Below are 12 films with (111) faces. Their work function and density of states near the Fermi level come from calculations with PBEsol in SIESTA.

| crystal | crystal structure | film | work function (eV) | DOS within 0.2 eV of the Fermi level (states/eV per atom) |
|---|---|---|---|---|
| Zr3Cd(111) | Cu3Au type | 5.1 Å | 3.62 | 1.41 |
| Mo(111) | bcc | 6.3 Å | 3.62 | 1.04 |
| Ni3W2Si4(111) | – | 9 Å, W at the surface | 3.98 | 0.91 |
| Al3Cu(111) | Cu3Au type | 4.5 Å | 4.14 | 0.67 |
| Al2Au(111) | antifluorite | 17.3 Å | 4.31 | 0.42 |
| NiSi2(111) | – | 9 Å, Si at the surface | 4.46 | 0.34 |
| RhRu2(111) | – | 13 Å, Rh at the surface | 4.94 | 1.16 |
| Ru(111) | – | 13 Å, Ru at the surface | 4.94 | 1.23 |
| Co(111) | fcc | 14.0 Å | 5.02 | 1.08 |
| TiPt3(111) | Cu3Au type | 6.8 Å | 5.12 | 0.67 |
| Pd(111) | – | 11 Å, Pd at the surface | 5.31 | 2.22 |
| Au(111) | fcc | 21.2 Å | 5.40 | 0.29 |

Of all the crystals, Pd(111) has the highest density of states near the Fermi level (2.22 states/eV per atom). Au(111) has the lowest density of states near the Fermi level (0.29 states/eV per atom). In this table, the density of states near the Fermi level and the work function do not seem to be related.